### Calculated distance to the site's neighbours and maximum gap near the Fermi level for point defects in crystals that contain oxygen

Let us work through a set of 7 point defects in crystals that contain oxygen. Their distance to the site's neighbours and maximum gap near the Fermi level were calculated with the unnamed plane-wave code at the PBEsol level and are listed below.

```
crystal   crystal structure                      defect  mean distance to neighbours (Å)  max. gap near the Fermi level (eV)
AlAgO2                 R-3m   P-doped, cell of 52 atoms                            2.323                               0.720
Lu4S5O                   C2                      20% As                            2.842                               0.840
InGaZnO4                R3m  As-doped, cell of 28 atoms                            2.200                               1.091
ZrO2                 P2_1/c  Sb-doped, cell of 48 atoms                            2.199                               1.791
Ta2O5                  Pmmn                    12.5% Sb                            1.986                               2.216
Sc6TeO12                R-3  In-doped, cell of 38 atoms                            2.179                               3.348
HfO2               P4_2/nmc  Te-doped, cell of 48 atoms                            2.159                               3.504
```

Now compare maximum gap near the Fermi level with distance to the site's neighbours. On the whole, the crystals with a larger maximum gap near the Fermi level are the ones whose distance to the site's neighbours is smaller. An exception appears with Lu4S5O with 20% As and P-doped AlAgO2. Although Lu4S5O with 20% As has the larger maximum gap near the Fermi level (0.840 eV against 0.720 eV), its distance to the site's neighbours of 2.842 Å is larger than the 2.323 Å of P-doped AlAgO2.